**Calculated values of band gap and effective electron mass for crystals of space group Amm2**

Calculations with PBEsol in SIESTA supply the band gap and effective electron mass of 9 crystals of space group Amm2, and the table collects the results. The structures used here were not relaxed with the same method but had been relaxed beforehand with PBE. The mean atomic mass requires no calculation of the crystal at all, since it follows from the formula.

```
crystal,band gap (eV),mean atomic mass (u),electron mass (mₑ)
Cs2LiSbBr6,0.4,87.4,0.136
MnCd3S4,0.7,65.1,0.108
Mg2ZnHgO4,0.7,47.3,0.201
Mg2ZnGeO4,1.3,31.3,0.770
Sr2Bi2BrClO4,3.2,77.3,0.623
KZr2AlO6,3.2,34.5,0.651
RbLaHf2O6,3.3,67.7,0.649
NaLaHf2O6,3.6,61.5,0.815
Zr3HfO8,4.0,48.3,0.798
```

The effective electron mass ranges from 0.108 mₑ for MnCd3S4 up to 0.815 mₑ for NaLaHf2O6, so these two crystals mark the smallest and the largest effective electron mass in the table. A general trend links the two properties, in that a larger effective electron mass usually comes with a larger band gap. A counterexample is provided by Mg2ZnGeO4, whose effective electron mass of 0.770 mₑ is larger than the 0.649 mₑ of RbLaHf2O6, while its band gap (1.3 eV) is nevertheless smaller than the 3.3 eV of RbLaHf2O6.